Point defects in crystals that contain platinum compared by distance to the site's neighbours and density of states near the Fermi level

VASP calculations with PBEsol gave the distance to the site's neighbours and density of states near the Fermi level of the 12 point defects in crystals that contain platinum in the table.

| crystal | crystal structure | defect | mean distance to neighbours (Å) | DOS within 0.4 eV of the Fermi level (states/eV per atom) |
|---|---|---|---|---|
| Al3NiPt | P3m1 | Fe-doped, cell of 30 atoms | 2.54 | 0.317 |
| FeCo3Ni3Pt | Pmm2 | 8.33% Ir | 2.55 | 1.168 |
| PdPt3Si4 | Pm | 8.33% Ni, +1% biaxial strain in the (010) plane | 2.60 | 0.270 |
| PtSi | Pnma | 6.25% Ge | 2.65 | 0.249 |
| PdPtSi | C2/m | Zn-doped, cell of 24 atoms | 2.68 | 0.444 |
| Cu2AgPt | Pmm2 | 6.25% Mn | 2.68 | 0.395 |
| CoCu2Pt3 | P3m1 | 8.33% Ir | 2.68 | 0.780 |
| Al4Ni3Pt | R3 | 25% Ga | 2.69 | 0.267 |
| PtSn2 | fluorite | Al-doped, cell of 24 atoms | 2.69 | 0.341 |
| Pt4SiGe3 | Pm | 12.5% Ag | 2.74 | 0.291 |
| ZrPt2Te3Se3 | – | 11.1% Sb, sheet | 2.77 | 0.226 |
| Au3Pt | Cu3Au type | Zn-doped, cell of 32 atoms | 2.84 | 0.361 |

Of all entries, Zn-doped Au3Pt reaches the largest distance to the site's neighbours, 2.84 Å, while Fe-doped Al3NiPt has the smallest distance to the site's neighbours, 2.54 Å. No consistent trend links distance to the site's neighbours and density of states near the Fermi level in these data.